Computed effective electron mass, band gap and effective hole mass of crystals with the zinc-blende structure

For 9 crystals with the zinc-blende structure, effective electron mass, band gap and effective hole mass were calculated with GLLB-SC in GPAW and are given in the table. The structures used here came from an earlier relaxation with r2SCAN.

```
crystal  electron mass (mₑ)  band gap (eV)  hole mass (mₑ)
InP                    0.08          1.368             0.2
CdSe                   0.09          1.383             0.2
BAs                    0.29          1.734             0.2
CuCl                   0.30          2.537             1.1
SiC                    0.30          2.498             0.5
AlP                    0.33          2.777             0.4
BSb                    0.34          1.117             0.2
BeTe                   0.36          3.177             0.3
BN                     0.39          6.639             0.9
```

- On the whole, a larger effective hole mass went with a larger band gap in this table.
- CuCl and BeTe did not fit the tendency. CuCl had the larger effective hole mass, 1.1 mₑ against 0.3 mₑ, and still the smaller band gap, 2.537 eV against 3.177 eV.
- The largest band gap was found for BN, at 6.639 eV. The smallest band gap was that of BSb, at 1.117 eV.